## Calculated density, formation energy and volume per atom of crystals of space group P4/mmm

The table lists density, formation energy and volume per atom for 10 crystals of space group P4/mmm. All values were calculated with PBEsol in GPAW.

| crystal | density (g/cm³) | formation energy (eV/atom) | volume per atom (Å³) |
|---|---|---|---|
| BaSrAl8 | 3.3 | -0.2313 | 22.41 |
| CsSnBr2Cl | 4.0 | -1.3991 | 36.90 |
| LaGa2InS6 | 4.6 | -0.6723 | 21.25 |
| TiAl5Ir | 5.5 | -0.5242 | 16.10 |
| AlCu3 | 7.5 | -0.1897 | 12.09 |
| Y2CdPdSn4 | 8.1 | -0.5979 | 22.44 |
| Fe2CoNi | 8.7 | 0.0356 | 10.88 |
| MnCo7 | 9.3 | 0.0614 | 10.41 |
| TiMo7 | 9.8 | -0.0972 | 15.27 |
| Fe2PtOs | 16.0 | 0.0535 | 12.86 |

Where the volume per atom is larger, the formation energy is mostly lower. BaSrAl8 and LaGa2InS6 break the trend. The volume per atom is larger for BaSrAl8 (22.41 Å³) than for LaGa2InS6 (21.25 Å³). The formation energy is higher for BaSrAl8 (-0.2313 eV/atom) than for LaGa2InS6 (-0.6723 eV/atom). The volume per atom is largest for CsSnBr2Cl (36.90 Å³) and smallest for MnCo7 (10.41 Å³).